### Maximum zone-centre phonon frequency without LO shift, lattice parameter a and minimum optical phonon frequency of crystals of space group Imm2 that contain nitrogen

This section reports the maximum zone-centre phonon frequency without LO shift, lattice parameter a and minimum optical phonon frequency of 8 crystals of space group Imm2 that contain nitrogen. The values were computed at the PET-MAD-S 1.6+D3(BJ) level using UPET 0.3.1.

| crystal | max. phonon at Γ, no LO shift (cm⁻¹) | a (Å) | min. optical phonon at Γ (cm⁻¹) |
|---|---|---|---|
| InB3N4 | 1661 | 2.6733 | -319.16 |
| GaB3N4 | 1595 | 2.6461 | -238.82 |
| AlB3N4 | 1548 | 2.6292 | -205.67 |
| YSc2Al2N5 | 757 | 3.0817 | -189.17 |
| YScGaN3 | 599 | 3.1868 | -149.87 |
| ScAlInN3 | 640 | 3.0797 | -119.30 |
| Y2Sc3In2N7 | 647 | 3.2861 | 92.87 |
| LuScInN3 | 560 | 3.2657 | 120.48 |

The lattice parameter a ranges from 2.6292 Å for AlB3N4 to 3.2861 Å for Y2Sc3In2N7. The lattice parameter a and the minimum optical phonon frequency tend to increase together. InB3N4 and AlB3N4 run against this tendency. InB3N4 has the larger lattice parameter a (2.6733 Å against 2.6292 Å), yet its minimum optical phonon frequency is lower (-319.16 cm⁻¹ against -205.67 cm⁻¹). A mean lattice parameter a of 2.6495 Å is found for the 3 crystals that contain boron. The rest of the table gives a mean of 3.1800 Å. The lattice parameter a increases at every step of the series AlB3N4 2.6292 Å, GaB3N4 2.6461 Å, InB3N4 2.6733 Å.

The table lists imaginary phonon frequencies as negative numbers. Wherever such a value appears, the structure is unstable in the form considered. Such calculations do not establish that the crystals can be made. Some of them have been described only on paper.